This table gathers calculated volume per atom, formation energy and density of states near the Fermi level for 8 crystals of space group P-6m2. The calculations were done in VASP with LDA. The mean atomic mass simply follows from each formula and does not come from the calculations.

| crystal | mean atomic mass (u) | volume per atom (Å³) | formation energy (eV/atom) | DOS within 0.2 eV of the Fermi level (states/eV per atom) |
|---|---|---|---|---|
| MgSc7 | 42 | 22.35 | 0.0272 | 1.89 |
| Ag3Sn | 111 | 18.13 | 0.0978 | 0.27 |
| Al3InC3 | 33 | 13.25 | 0.3139 | 0.27 |
| Cr3Ge2 | 60 | 13.22 | 0.0355 | 0.68 |
| Ti4AlGeC2 | 39 | 13.03 | -0.8474 | 0.38 |
| Ga2CdSnO6 | 47 | 12.30 | -1.5107 | 0.10 |
| Ti2Nb3N5 | 44 | 10.04 | -1.6869 | 0.49 |
| Ti4MoN5 | 36 | 9.40 | -1.6790 | 0.73 |

Crystals with a larger volume per atom mostly have a higher formation energy as well. MgSc7 and Al3InC3 go against this. Although MgSc7 has the larger volume per atom of the two, 22.35 Å³ against 13.25 Å³, its formation energy is lower, 0.0272 eV/atom against 0.3139 eV/atom. Since LDA usually underestimates volumes a little, the densities obtained from it are usually slightly higher than measured.